For 8 crystals of space group Cm that contain arsenic, the band gap, mean nearest-neighbour distance and density were calculated with r2SCAN using the unnamed plane-wave code, and the results are given in the table.

```
crystal,band gap (eV),mean nearest-neighbour distance (Å),density (g/cm³)
GaIn4Sb3As2,0.0,2.6615,5.58
Si2SnPbAs2P2,0.0,2.6040,6.18
AlGa2In3As2P4,1.2,2.4513,4.57
Ga4In2As3P3,1.1,2.4243,4.93
Ga6As5P,1.2,2.4226,5.11
Al2Ga3InAs4P2,1.4,2.4179,4.49
AlIn2BAs4,0.0,2.3266,5.12
AlB2SbAsP,0.6,2.1506,4.36
```

In most cases, the density is lower where the band gap is larger. The tendency does not hold for Ga6As5P and AlB2SbAsP. With a band gap of 1.2 eV, Ga6As5P exceeds AlB2SbAsP (0.6 eV), but its density, 5.11 g/cm³, is higher than that of AlB2SbAsP, 4.36 g/cm³. It should be kept in mind that such calculations do not establish whether each of these crystals can be synthesized. Some are known only as computed structures.